Computed band gaps of selected crystals that contain oxygen

The table below lists the band gaps of 9 crystals that contain oxygen, calculated with PBE in FLEUR. Structural relaxation was done beforehand, with PBEsol. Note the mean atomic mass column: it comes straight from the formula rather than from the calculations.

| crystal | structure | mean atomic mass (u) | band gap (eV) |
|---|---|---|---|
| Ga2O3 | P-3m1 | 37.5 | 2.45 |
| Sr2ZrPbO6 | I4/m | 57.0 | 2.44 |
| TiSn3O8 | Pmmm | 44.3 | 0.99 |
| In2O3 | Pnma | 55.5 | 0.39 |
| Zn2CdO3 | Imm2 | 48.5 | 0.19 |
| Li4NbO4 | I4/m | 20.5 | 0.00 |
| Sr2FeCuO6 | Fm-3m | 39.1 | 0.00 |
| NbPbO3 | cubic perovskite | 69.6 | 0.00 |
| WSO | Cmmm | 77.3 | 0.00 |

In this table there is no clear relation between the band gap and the mean atomic mass.

Calculations with PBE usually give band gaps that are smaller than the measured values.